### Band gaps of crystals of two elements

Calculations with RPBE, run in Quantum ESPRESSO, supplied the band gaps of the 14 crystals of two elements collected in the table below. The geometry of each crystal came from an earlier relaxation with PBE, a method other than the one used for the values here. The mean atomic mass listed in the table is not a result of the calculations. It follows directly from the chemical formula.

| crystal | structure | mean atomic mass (u) | band gap (eV) |
|---|---|---|---|
| SiO2 | rutile | 20 | 5.11 |
| TaW | P2/m | 182 | 0.00 |
| SiO2 | P3_121 | 20 | 5.96 |
| SiC | Imm2 | 20 | 0.34 |
| HfB2 | P6/mmm | 67 | 0.00 |
| SnO2 | I-4 | 50 | 2.36 |
| Y2O3 | P-3m1 | 45 | 4.28 |
| GeO2 | P6_222 | 35 | 2.99 |
| SiO2 | P4_12_12 | 20 | 5.73 |
| SiGe | wurtzite | 50 | 0.44 |
| AlP | zinc blende | 29 | 1.73 |
| ZrO2 | fluorite | 41 | 3.36 |
| AlAs | zinc blende | 51 | 1.58 |
| ZrO2 | P4_2/nmc | 41 | 4.08 |

A mean band gap of 4.23 eV for the 8 crystals that contain oxygen stands against 0.68 eV for all the others. As a rule, crystals with a higher mean atomic mass here have a smaller band gap, though the pattern is not without exceptions. The comparison between Y2O3 and SiC breaks the pattern. The mean atomic mass is 45 u for Y2O3 and 20 u for SiC, but the band gap of Y2O3, 4.28 eV, is larger than the 0.34 eV found for SiC.